Mean nearest-neighbour distance, density of states near the Fermi level and surface energy, computed for films that contain antimony

For 10 films that contain antimony, this entry gives mean nearest-neighbour distance, density of states near the Fermi level and surface energy as obtained from r2SCAN calculations in the unnamed code.

| crystal | crystal structure | film | mean nearest-neighbour distance (Å) | DOS within 0.2 eV of the Fermi level (states/eV per atom) | surface energy (J/m²) |
|---|---|---|---|---|---|
| La2SbTe3(100) | P4/nmm | 11.1 Å | 3.180 | 0.456 | 0.751 |
| PaSb2(100) | P4/nmm | 10.7 Å | 3.073 | 0.781 | 1.071 |
| GeSb2Te4(10-11) | R-3m | 3.8 Å | 2.904 | 0.454 | 0.339 |
| SrCu2Sb2(110) | P4/nmm | 9.0 Å | 2.724 | 0.420 | 0.655 |
| Rb2SbCl6(111) | Fm-3m | 5.8 Å | 2.720 | 0.397 | 0.082 |
| Ti5AlSb2(101) | I4/mcm | 11.5 Å | 2.715 | 1.004 | 1.679 |
| MnRhSb(110) | half-Heusler | 4.2 Å | 2.501 | 0.556 | 1.190 |
| NiSbS(001) | P2_13 | 8.8 Å | 2.362 | 0.448 | 0.498 |
| Ga3Sb2N(100) | I-4m2 | 7.8 Å | 2.284 | 0.133 | 0.208 |
| AlBSb2(11-20) | R3m | 6.1 Å | 2.253 | 0.154 | 0.480 |

Ti5AlSb2(101) shows the highest density of states near the Fermi level in the table (1.004 states/eV per atom), while Ga3Sb2N(100) shows the lowest (0.133 states/eV per atom). In most cases, a crystal whose surface energy is higher also has a higher density of states near the Fermi level. Against the trend, SrCu2Sb2(110) combines a higher surface energy than GeSb2Te4(10-11) (0.655 J/m² versus 0.339 J/m²) with a lower density of states near the Fermi level (0.420 states/eV per atom versus 0.454 states/eV per atom).